For 9 films that contain sulfur I computed the minimum direct gap, electron affinity and ionisation energy with PBE in PySCF, and the results are collected in the table below. The crystal structures were relaxed beforehand with PBEsol.

| crystal | crystal structure | film | minimum direct gap (eV) | electron affinity (eV) | ionisation energy (eV) |
|---|---|---|---|---|---|
| PbS(001) | rock salt | 8.8 Å | 0.882 | 3.470 | 4.35 |
| Pb3TeSeS(100) | I4mm | 6.5 Å | 0.699 | 3.938 | 4.38 |
| Pb2TeS(11-20) | P3m1 | 6.5 Å | 0.540 | 4.103 | 4.55 |
| VGaS4(110) | Cmcm | 5.6 Å | 0.904 | 3.728 | 4.63 |
| TlBiS2(11-20) | R-3m | 8.2 Å | 1.554 | 3.262 | 4.70 |
| CaS(001) | rock salt | 11.3 Å | 2.496 | 2.382 | 4.88 |
| SnS2(001) | Fd-3m | 7.8 Å | 1.009 | 4.883 | 5.89 |
| CdS(11-20) | wurtzite | 12.4 Å | 1.734 | 4.257 | 5.99 |
| ZnS(110) | zinc blende | 7.6 Å | 2.541 | 3.523 | 6.06 |

Crystals with a higher ionisation energy tend to have a larger minimum direct gap as well, though the trend is not strict. One pair that goes against the trend is Pb2TeS(11-20) and PbS(001). The ionisation energy is 4.55 eV for Pb2TeS(11-20) and 4.35 eV for PbS(001), while the minimum direct gap is 0.540 eV and 0.882 eV, so the minimum direct gap of Pb2TeS(11-20) is smaller despite its higher ionisation energy. ZnS(110) has the highest ionisation energy in the table at 6.06 eV, while PbS(001) has the lowest at 4.35 eV.